## Values of Fermi velocity and density of states near the Fermi level for elemental crystals

For each of 19 elemental crystals, the table gives the Fermi velocity and density of states near the Fermi level as calculated with WC+SOC in Elk. The atomic positions and cell shapes come from an earlier relaxation with PBEsol.

| crystal | structure | mean Fermi velocity (×10⁵ m/s) | DOS within 0.2 eV of the Fermi level (states/eV per atom) |
|---|---|---|---|
| Na | bcc | 10.616 | 0.459 |
| Hf | hcp | 3.300 | 0.854 |
| Pd | fcc | 2.909 | 2.060 |
| Ir | fcc | 7.469 | 0.905 |
| Ag | hcp | 12.990 | 0.288 |
| Ta | bcc | 5.968 | 1.360 |
| Tc | hcp | 5.112 | 0.961 |
| V | bcc | 4.091 | 1.728 |
| Mo | fcc | 5.478 | 1.231 |
| W | bcc | 7.940 | 0.439 |
| Ru | fcc | 6.884 | 1.046 |
| In | bcc | 15.141 | 0.452 |
| Cu | I4/mmm | 10.729 | 0.313 |
| Rh | fcc | 6.068 | 1.276 |
| Pt | fcc | 4.038 | 1.590 |
| K | bcc | 8.127 | 0.751 |
| Sn | I4/mmm | 15.069 | 0.538 |
| Ag | bcc | 13.738 | 0.280 |
| Au | I4/mmm | 13.110 | 0.299 |

A higher Fermi velocity mostly goes with a lower density of states near the Fermi level in these crystals. An exception is Ta: its Fermi velocity is higher than that of Hf (5.968 ×10⁵ m/s against 3.300 ×10⁵ m/s), yet its density of states near the Fermi level is higher (1.360 states/eV per atom against 0.854 states/eV per atom). No crystal in the table exceeds In in Fermi velocity (15.141 ×10⁵ m/s), and none falls below Pd (2.909 ×10⁵ m/s).